Here we collect minimum direct gap, effective hole mass and density of 8 crystals that contain phosphorus, each value calculated with LDA using VASP 6.6.1. LDA usually gives volumes slightly smaller than measured, and so densities slightly too high.

```
crystal       structure  minimum direct gap (eV)  hole mass (mₑ)  density (g/cm³)
Al3BP4              R3m                      1.2            0.34              2.5
YAlGa2P4             Pm                      1.1            0.81              3.6
AlInAsP              Pm                      1.0            0.18              4.4
Ga2InP3           I-4m2                      1.2            0.18              4.5
AlIn6P7           I-4m2                      0.9            0.16              4.6
AlGaIn2As2P2       Pmm2                      0.8            0.13              4.8
AlGa6InAs6P2         Cm                      0.6            0.12              5.0
LaPO4              Cmcm                      4.3            1.71              5.8
```

We see a general tendency for a larger minimum direct gap to go with a larger effective hole mass. Ga2InP3 and YAlGa2P4 do not fit the tendency. With the larger minimum direct gap (1.2 eV against 1.1 eV), Ga2InP3 still has the smaller effective hole mass (0.18 mₑ against 0.81 mₑ). For the 5 entries that contain indium, the mean effective hole mass comes to 0.15 mₑ. The other entries give 0.95 mₑ. LaPO4 has the largest effective hole mass in the table, at 1.71 mₑ, and AlGa6InAs6P2 the smallest, at 0.12 mₑ.